The table below lists the maximum zone-centre phonon frequency without LO shift, elastic constant C12 and elastic constant C33 of 14 crystals of space group I4/mmm, all calculated with PBEsol in CP2K 2026.2.

| crystal | max. phonon at Γ, no LO shift (cm⁻¹) | C12 (GPa) | C33 (GPa) |
|---|---|---|---|
| NbAl3 | 354.81 | 97 | 279.4 |
| LiHf2 | 361.79 | 17 | 34.6 |
| Ta2Te5 | 242.08 | 64 | 37.0 |
| CaIr2As2 | 270.03 | 106 | 106.8 |
| Ba2HfSe2S2 | 351.56 | 32 | 102.2 |
| SnPb4Te5 | 109.36 | 47 | 121.1 |
| Al2Ru | 451.53 | 113 | 277.0 |
| TaAl3 | 357.96 | 98 | 284.4 |
| SnPb4Se5 | 141.82 | 54 | 133.1 |
| K5Sr2Bi3 | 126.29 | 10 | 22.8 |
| Cs5Sr2Bi3 | 107.50 | 9 | 20.6 |
| Li3Cl2F | 531.85 | 12 | 49.6 |
| NbGe2 | 217.79 | 123 | 313.9 |
| Sr4Sb2O | 322.63 | 20 | 78.3 |

The elastic constants C12 range from 9 GPa for Cs5Sr2Bi3 to 123 GPa for NbGe2. In general, the elastic constant C12 rises with the elastic constant C33, though not in every case.

One departure concerns Ba2HfSe2S2 and Ta2Te5. The elastic constant C33 is 102.2 GPa for Ba2HfSe2S2 and 37.0 GPa for Ta2Te5, while the elastic constant C12 is 32 GPa and 64 GPa respectively, so the elastic constant C12 of Ba2HfSe2S2 is lower despite the higher elastic constant C33. The 3 crystals that contain aluminium have a mean elastic constant C12 of 103 GPa, compared with 45 GPa for the others.